Calculated density of states near the Fermi level and work function of films with (100) faces

The density of states near the Fermi level and work function given here for 11 films with (100) faces are results of r2SCAN calculations run in the unnamed plane-wave code. Before these calculations, the structures were relaxed with PBE.

```
crystal           crystal structure    film  DOS within 0.2 eV of the Fermi level (states/eV per atom)  work function (eV)
ZrHfSi2(100)                 P2_1/m  15.9 Å                                                        0.4               3.543
PdPt5Si3(100)                    C2   6.1 Å                                                        0.3               5.172
Fe2CoNi(100)                   Imm2   6.2 Å                                                        0.7               4.171
SrNb2PbO6(100)                I-42m   8.6 Å                                                        0.2               3.265
NiPdGe2(100)                 Pmn2_1   3.6 Å                                                        0.5               5.013
Ni3IrSi2Ge2(100)               I4mm   6.9 Å                                                        0.5               4.770
NiGe(100)                      Pnma   5.4 Å                                                        0.6               4.605
NiPdSiGe(100)                Pmn2_1   8.4 Å                                                        0.4               4.671
Au9HgSn2(100)                    C2   8.8 Å                                                        0.3               4.555
Hf3Ti2N5(100)                  C2/m  18.2 Å                                                        0.4               4.153
TaWO4(100)                  P-42_1m   7.5 Å                                                        0.1               4.776
```

The largest work function in the table belongs to PdPt5Si3(100), at 5.172 eV, and the smallest to SrNb2PbO6(100), at 3.265 eV. The table shows no clear relation between the work function and the density of states near the Fermi level. With a work function of 4.605 eV, NiGe(100) is close to Au9HgSn2(100) at 4.555 eV. The density of states near the Fermi level of NiGe(100), 0.6 states/eV per atom, differs clearly from the 0.3 states/eV per atom of Au9HgSn2(100).